Films with (11-20) faces that contain sulfur, calculated ionisation energy, electron affinity and minimum direct gap

Below are ionisation energy, electron affinity and minimum direct gap of 7 films with (11-20) faces that contain sulfur. All values were calculated with PBE+D3(BJ) in VASP. Before these runs, each structure was relaxed with PBE.

| crystal | crystal structure | film | ionisation energy (eV) | electron affinity (eV) | minimum direct gap (eV) |
|---|---|---|---|---|---|
| RbLuSO(11-20) | R3m | 5.5 Å | 4.2 | 2.2 | 1.996 |
| SrCaTeS(11-20) | R3m | 8.8 Å | 4.4 | 2.4 | 2.026 |
| MgCdS2(11-20) | P3m1 | 8.2 Å | 6.3 | 3.8 | 2.486 |
| CdZnS2(11-20) | R3m | 6.0 Å | 6.0 | 3.9 | 2.016 |
| ZnHgSeS(11-20) | P3m1 | 6.2 Å | 5.9 | 4.3 | 1.600 |
| Cd2SeS(11-20) | P3m1 | 8.6 Å | 6.0 | 4.3 | 1.684 |
| ZnHg2SeS2(11-20) | P3m1 | 10.4 Å | 5.6 | 4.8 | 0.784 |

A larger minimum direct gap generally goes with a smaller electron affinity here, though not in every case. One exception: the minimum direct gap of MgCdS2(11-20) is larger than that of RbLuSO(11-20), 2.486 eV against 1.996 eV, yet its electron affinity, 3.8 eV, is larger than 2.2 eV. Minimum direct gap averages 1.356 eV over the 3 crystals that contain selenium and 2.131 eV over the remaining ones. The minimum direct gap of MgCdS2(11-20), 2.486 eV, is the largest in the table. That of ZnHg2SeS2(11-20), 0.784 eV, is the smallest.